**Crystals that contain gallium: densities of states near the Fermi level**

We use FLEUR with WC to calculate the densities of states near the Fermi level of 19 crystals that contain gallium. The table shows the results. The crystal structures come from an earlier relaxation with PBE. We do not calculate the mean atomic mass. We take it from the formula of each crystal.

```
crystal             structure  DOS within 0.2 eV of the Fermi level (states/eV per atom)  mean atomic mass (u)
GaSb                   P4/mmm                                                      0.416                 95.74
Ti3Al2Ga                 P2/m                                                      0.866                 44.55
GaIn2                   P-62m                                                      0.504                 99.79
Cr6GaPb                  Pm-3                                                      0.785                 73.61
Ga2Pt            antifluorite                                                      0.432                111.51
Ga2Cu                  P4/mmm                                                      0.355                 67.66
TaGa                   P4/mmm                                                      0.432                125.34
Ta6GaPb                  Pm-3                                                      1.357                170.33
Zr2HfGa               Heusler                                                      1.299                107.67
Ti2AlGa                  Pmmm                                                      0.840                 48.11
La3GaBr3                Pm-3m                                                      0.318                103.74
AlGaO3       cubic perovskite                                                      0.449                 28.94
Cr3Ga2Fe3C2             P-4m2                                                      0.850                 48.70
Ga2Cd3Pt3                Pmm2                                                      0.335                132.74
Mg2GaPt                 F-43m                                                      0.269                 78.35
GaMo6P                   Pm-3                                                      0.439                 84.55
AlGaSbN                 P-6m2                                                      0.509                 58.12
SmGa3Pd                 I-4m2                                                      2.656                 93.19
TiGa5Co                P4/mmm                                                      0.428                 65.06
```

The mean atomic mass does not follow the density of states near the Fermi level in any clear way here. SmGa3Pd has the highest density of states near the Fermi level in the table (2.656 states/eV per atom), and Mg2GaPt has the lowest density of states near the Fermi level (0.269 states/eV per atom). TaGa and TiGa5Co have nearly the same density of states near the Fermi level (0.432 states/eV per atom and 0.428 states/eV per atom), but their mean atomic masses differ clearly (125.34 u and 65.06 u).